Crystals that contain sulfur and their calculated net spin moment per atom and formation energy

Each of the 9 crystals that contain sulfur in the table was calculated with r2SCAN+rVV10 in VASP, and the rows give the resulting net spin moment per atom and formation energy.

| crystal | net moment per atom (μB) | formation energy (eV/atom) |
|---|---|---|
| Cr2SI2O (Pmm2) | 1.00 | -1.137 |
| Li2MnSnS4 (Pc) | 0.62 | -1.131 |
| CrSiS3 (R-3) | 0.60 | -0.887 |
| TiV2S6 (P-31m) | 0.23 | -1.249 |
| VPtS4 (P2/m) | 0.18 | -0.721 |
| VSnS4 (C2/m) | 0.17 | -0.750 |
| VWS4 (P-6m2) | 0.16 | -1.040 |
| CoC2S2N2 (C2/m) | 0.14 | 0.057 |
| Re2S4Cl5 (P1) | 0.09 | -0.559 |

The formation energy and the net spin moment per atom move mostly in opposite directions: a higher formation energy usually goes with a smaller net spin moment per atom. The tendency does not hold for Li2MnSnS4 compared with TiV2S6. With -1.131 eV/atom its formation energy is higher than the -1.249 eV/atom of TiV2S6, while its net spin moment per atom of 0.62 μB is larger than 0.23 μB. Cr2SI2O and Li2MnSnS4 have nearly the same formation energy, -1.137 eV/atom and -1.131 eV/atom, but clearly different net spin moment per atom: 1.00 μB against 0.62 μB.